# Survey of c-axis phonon-limited resistivity at 300 K, maximum zone-centre phonon frequency without LO shift and electron–phonon coupling constant across crystals of space group P-6m2

Listed below are the c-axis phonon-limited resistivity at 300 K, maximum zone-centre phonon frequency without LO shift and electron–phonon coupling constant of 13 crystals of space group P-6m2, as obtained from calculations at the PBEsol level with the unnamed plane-wave code.

| crystal | c-axis phonon-limited resistivity at 300 K (μΩ cm) | max. phonon at Γ, no LO shift (cm⁻¹) | electron–phonon coupling λ |
|---|---|---|---|
| InAu2Sb | 19 | 163 | 0.48 |
| Ag2AuPd | 3 | 197 | 0.14 |
| InCu6Sn | 6 | 227 | 0.32 |
| Cu6PtRh | 10 | 257 | 0.16 |
| NbRuGe | 18 | 274 | 0.60 |
| TiCo6Mo | 11 | 316 | 0.22 |
| Al3Ag | 7 | 317 | 0.49 |
| W2SiGe | 9 | 437 | 0.19 |
| VWN2 | 11 | 637 | 0.40 |
| Nb5MoN6 | 81 | 662 | 0.32 |
| TiNb2CN2 | 43 | 672 | 0.62 |
| Nb5C2N3 | 118 | 679 | 0.27 |
| Ta2WCN2 | 395 | 711 | 0.30 |

A positive relation between maximum zone-centre phonon frequency without LO shift and c-axis phonon-limited resistivity at 300 K is apparent. Crystals whose maximum zone-centre phonon frequency without LO shift is higher generally have a higher c-axis phonon-limited resistivity at 300 K, though not in every case. Al3Ag and InAu2Sb go against this tendency. Al3Ag has the higher maximum zone-centre phonon frequency without LO shift of the two (317 cm⁻¹ against 163 cm⁻¹). Yet its c-axis phonon-limited resistivity at 300 K is lower: 7 μΩ cm against 19 μΩ cm. Averaged over the 5 crystals that contain nitrogen, the maximum zone-centre phonon frequency without LO shift is 672 cm⁻¹. The remaining crystals average 274 cm⁻¹.